# Calculated minimum optical phonon frequency and band gap of crystals of two elements

For this report, the minimum optical phonon frequency and band gap of 8 crystals of two elements were calculated with SCAN using VASP 6.6.1, and the results are collected in the following table. The mean atomic mass in the table is not a result of the calculations, since it follows directly from the chemical formula.

| crystal | mean atomic mass (u) | min. optical phonon at Γ (cm⁻¹) | band gap (eV) |
|---|---|---|---|
| K3Sb (Fm-3m) | 59.76 | 59 | 1.30 |
| Mg2Ge (antifluorite) | 40.41 | 219 | 0.36 |
| BiSb (R3m) | 165.37 | 66 | 0.00 |
| CdAu3 (Cu3Au type) | 175.83 | 63 | 0.00 |
| Ge5C3 (P-43m) | 49.90 | 143 | 0.00 |
| AlAu (Fd-3m) | 111.98 | 47 | 0.00 |
| TiAl (P4/mmm) | 37.42 | 242 | 0.00 |
| VPd3 (Cu3Au type) | 92.55 | 131 | 0.00 |

The mean atomic mass and the minimum optical phonon frequency appear to be inversely linked, since a higher mean atomic mass generally comes with a lower minimum optical phonon frequency in this set. Not all crystals fit this pattern, as the case of BiSb and K3Sb shows: the mean atomic mass of BiSb is higher (165.37 u against 59.76 u), while its minimum optical phonon frequency is higher (66 cm⁻¹ against 59 cm⁻¹). Of all the crystals in the table, TiAl has the highest minimum optical phonon frequency at 242 cm⁻¹, while AlAu has the lowest minimum optical phonon frequency at 47 cm⁻¹.